Using HSE06+D3(BJ) in VASP, we obtain the maximum atomic spin moment and maximum gap near the Fermi level of 7 point defects in crystals that contain nitrogen. The table below lists the results. A relaxation with r2SCAN provides the crystal structures used here.

\begin{tabular}{lrrrr}
\hline
crystal & crystal structure & defect & max. spin moment of an atom (μB) & max. gap near the Fermi level (eV) \\
\hline
NaSnN & P6\_3mc & In-doped, cell of 24 atoms & 0.18 & 1.12 \\
Mg3ZnSi4N8 & P1 & 6.25\% O & 0.23 & 3.23 \\
Al2B3N5 & R3m & Pb-doped, cell of 40 atoms & 0.28 & 1.44 \\
SiGe5N8 & Pm & 10\% In & 0.51 & 2.29 \\
LiGe2N3 & Cmc2\_1 & Sb-doped, cell of 36 atoms & 0.23 & 2.26 \\
CuCSN & P6\_3mc & Se-doped, cell of 32 atoms & 0.35 & 1.52 \\
Si3Ge3N8 & C2 & Al-doped, cell of 28 atoms & 0.12 & 4.03 \\
\hline
\end{tabular}

The maximum atomic spin moment ranges from 0.12 μB for Al-doped Si3Ge3N8 to 0.51 μB for SiGe5N8 with 10% In. In this table, the maximum gap near the Fermi level does not follow the maximum atomic spin moment in any clear way.